The table below lists change in volume per atom, substitution energy and distance to the site's neighbours for 8 carbon-doped crystals that contain nitrogen, all calculated with r2SCAN in VASP.

| crystal | crystal structure | defect | change in volume (%) | substitution energy (eV) | mean distance to neighbours (Å) |
|---|---|---|---|---|---|
| NbN | NiAs type | C-doped, cell of 36 atoms | 0.5 | 1.726 | 2.2371 |
| GaIn3N4 | P3m1 | C-doped, cell of 32 atoms | 0.5 | 3.179 | 2.1576 |
| InN | zinc blende | C-doped, cell of 32 atoms | 0.5 | 3.157 | 2.1727 |
| Zr2N | P4_2/mnm | C-doped, cell of 24 atoms | 0.8 | 1.974 | 2.2972 |
| Ti8N5 | P-4m2 | C-doped, cell of 26 atoms | 0.8 | 1.940 | 2.1119 |
| Ga4InN5 | I-4 | C-doped, cell of 30 atoms | 0.8 | 3.574 | 1.9853 |
| YSc5N6 | P2/m | C-doped, cell of 24 atoms | 1.0 | 4.101 | 2.3028 |
| Al2GaN3 | C222 | C-doped, cell of 24 atoms | 1.3 | 4.379 | 1.9657 |

- On the whole, the change in volume per atom follows the substitution energy: a crystal with a higher substitution energy usually has a larger change in volume per atom.
- The tendency does not hold for C-doped GaIn3N4 compared with C-doped Ti8N5. Although the substitution energy of C-doped GaIn3N4 is higher, at 3.179 eV against 1.940 eV, its change in volume per atom of 0.5 % is smaller than the 0.8 % of C-doped Ti8N5.
- For the substitution energy, the extremes are C-doped Al2GaN3 (4.379 eV) and C-doped NbN (1.726 eV).

A note on conventions: the defects are neutral, and atoms are exchanged with the pure elements.